Below are the surface energy relative to the bulk and H2 and ionisation energy of 9 films with (100) faces. The values come from PBEsol calculations done in GPAW 26.7.0, not from measurement.

| crystal | crystal structure | film | surface energy against bulk and H2 (J/m²) | ionisation energy (eV) |
|---|---|---|---|---|
| GeSiC2(100) | P-4m2 | 11.0 Å, H-capped | −0.21 | 4.7 |
| Si3Ge2C(100) | I-4m2 | 5.5 Å, H-capped | −0.15 | 4.1 |
| Si3Ge(100) | C2/m | 19.0 Å, H-capped | 0.24 | 4.6 |
| SiGe(100) | I-4m2 | 5.9 Å, H-capped | 0.26 | 4.7 |
| Si3GeSn2(100) | I-4m2 | 4.1 Å, H-capped | 0.27 | 4.9 |
| Si2Ge3Sn(100) | Pmn2_1 | 6.1 Å, H-capped | 0.27 | 4.7 |
| SiGe2(100) | C2/m | 17.8 Å, H-capped | 0.29 | 4.3 |
| SiGe5(100) | I-4m2 | 8.0 Å, H-capped | 0.34 | 4.5 |
| Ge2Sn(100) | C2/m | 6.3 Å, H-capped | 0.44 | 4.6 |

We see no clear connection between the ionisation energy and the surface energy relative to the bulk and H2 among these crystals. Splitting the table helps here: 3 crystals contain tin, with a mean ionisation energy of 4.7 eV, while the other crystals average 4.5 eV. Si3GeSn2(100) has the highest ionisation energy in the table, 4.9 eV, and Si3Ge2C(100) the lowest, 4.1 eV.